### Crystals of space group Pmm2: density and mean nearest-neighbour distance

Below are 11 crystals of space group Pmm2 with their density and mean nearest-neighbour distance, all computed with revTPSS using VASP.

```
crystal,density (g/cm³),mean nearest-neighbour distance (Å)
ZrWC2,10.595,2.21
LiScTeS,3.934,2.52
CdHgTeSe,6.652,2.73
MgAlB2C2,2.523,1.85
TiGeSeO2,4.957,2.11
Nb3Co3Ru5Mo,10.594,2.63
Ta3Al3Ru2,11.097,2.65
Ti3Al3Ru2,6.037,2.60
Nb3Al3Ru2,7.491,2.66
CdCuSnO3,5.333,2.00
NbCd2SbAs4,5.438,2.57
```

In this table, a higher density usually comes with a larger mean nearest-neighbour distance. Not every pair fits. Although the density of ZrWC2 is higher than that of CdHgTeSe (10.595 g/cm³, 6.652 g/cm³), its mean nearest-neighbour distance, 2.21 Å, is smaller than the 2.73 Å of CdHgTeSe.

Close in density (5.333 g/cm³, 5.438 g/cm³), CdCuSnO3 and NbCd2SbAs4 are clearly apart in mean nearest-neighbour distance (2.00 Å, 2.57 Å). The density is highest for Ta3Al3Ru2 (11.097 g/cm³) and lowest for MgAlB2C2 (2.523 g/cm³). Averaged over the 4 crystals that contain ruthenium, the density is 8.805 g/cm³, against 5.633 g/cm³ for the rest.